Maximum atomic spin moment, density of states near the Fermi level and work function of films that contain tin

Using PBEsol in VASP, we calculated the maximum atomic spin moment, density of states near the Fermi level and work function of 7 films that contain tin, and the results are listed below.

| crystal | crystal structure | film | max. spin moment of an atom (μB) | DOS within 0.2 eV of the Fermi level (states/eV per atom) | work function (eV) |
|---|---|---|---|---|---|
| CoPdSn2(10-10) | P-3m1 | 3.4 Å | 1.0 | 1.203 | 4.399 |
| VRh2Sn(100) | I4/mmm | 8.0 Å | 1.8 | 1.103 | 4.390 |
| VCo2Sn(110) | Heusler | 8.4 Å | 0.8 | 0.887 | 4.573 |
| Mn5Al3Co10Sn2(110) | – | 10 Å, Sn at the surface | 2.8 | 0.845 | 4.634 |
| MnAl2FeSn2(001) | P-4m2 | 6.0 Å | 2.3 | 0.833 | 4.667 |
| Fe3Sn(0001) | – | 8 Å, Sn at the surface | 2.4 | 0.753 | 4.635 |
| CuSnO2(100) | I4mm | 7.7 Å | 0.3 | 0.506 | 4.854 |

At the top end of the work function range sits CuSnO2(100) with 4.854 eV, and at the bottom end sits VRh2Sn(100) with 4.390 eV. There is a general tendency for the work function to be smaller in crystals whose density of states near the Fermi level is higher. Counterexample: CoPdSn2(10-10), density of states near the Fermi level 1.203 states/eV per atom, work function 4.399 eV, against VRh2Sn(100), density of states near the Fermi level 1.103 states/eV per atom, work function 4.390 eV. The density of states near the Fermi level is higher for CoPdSn2(10-10), the work function larger.